# Density, formation energy and volume per atom computed for crystals that contain mercury

Below are the density, formation energy and volume per atom of 17 crystals that contain mercury. The calculations used r2SCAN as implemented in GPAW 26.7.0.

| crystal | density (g/cm³) | formation energy (eV/atom) | volume per atom (Å³) |
|---|---|---|---|
| Cu2HgSiO4 (Pmn2_1) | 7.221 | -1.29 | 12.07 |
| Li4NiHg2Sn (R3m) | 7.582 | -0.31 | 16.60 |
| HgPtSi (half-Heusler) | 11.990 | 0.04 | 19.56 |
| GaHgSe2 (R-3m) | 8.135 | -0.35 | 21.86 |
| Zn2CdHgS4 (P3m1) | 5.281 | -0.73 | 22.48 |
| ZnHgAs (half-Heusler) | 8.360 | 0.23 | 22.57 |
| Mg3HgSe2S2 (Cm) | 4.073 | -1.24 | 25.26 |
| Cd2Hg2SeS3 (P3m1) | 6.238 | -0.52 | 26.66 |
| MgHgSe2 (P3m1) | 5.668 | -0.87 | 28.04 |
| HgCdSe2 (R3m) | 6.682 | -0.52 | 29.26 |
| KHgCl3 (cubic perovskite) | 3.924 | -1.35 | 29.29 |
| Cu2HgSnTe4 (Ama2) | 6.575 | -0.19 | 30.21 |
| MgHg4Te4Se (I-4) | 6.924 | -0.39 | 33.96 |
| Cd2HgTe3 (Pm) | 6.364 | -0.45 | 35.15 |
| HgCdTe2 (Cm) | 6.685 | -0.39 | 35.28 |
| CdHg2Te3 (P3m1) | 7.016 | -0.34 | 35.36 |
| Hg3PbTe4 (P-43m) | 7.088 | -0.20 | 38.64 |

There is a tendency for the density to be higher when the formation energy is higher. Cu2HgSnTe4 and Cu2HgSiO4 go against this tendency. Cu2HgSnTe4 has the higher formation energy (-0.19 eV/atom against -1.29 eV/atom), yet its density is lower: 6.575 g/cm³ against 7.221 g/cm³. The formation energy ranges from -1.35 eV/atom for KHgCl3 to 0.23 eV/atom for ZnHgAs.